# Results for crystals of two elements: formation energy, elastic constant C11 and Poisson's ratio

The following table contains calculated formation energy, elastic constant C11 and Poisson's ratio for 12 crystals of two elements. The calculations were done with PBEsol in GPAW.

```
crystal     structure  formation energy (eV/atom)  C11 (GPa)  Poisson's ratio
BaF2         fluorite                      -3.868      94.36           0.3209
ScBi        rock salt                      -0.746     151.90           0.2786
AlNi        CsCl type                      -0.673     223.94           0.3053
ZnSe         wurtzite                      -0.665     105.43           0.3094
Al2Au    antifluorite                      -0.462     153.88           0.3385
CaAl2     cubic Laves                      -0.340     117.81           0.1981
LiAg        CsCl type                      -0.178      52.40           0.3805
AlSb      zinc blende                      -0.126      81.20           0.2726
Ni3Pt      Cu3Au type                      -0.058     322.32           0.3099
TiCu           P4/mmm                      -0.057     142.21           0.4028
InN       zinc blende                      -0.001     174.42           0.3289
Li5Zr2           R-3m                       0.398      50.25           0.2879
```

In this set, the formation energy is highest for Li5Zr2 and lowest for BaF2. The Poisson's ratios show no clear dependence on the formation energies in this table.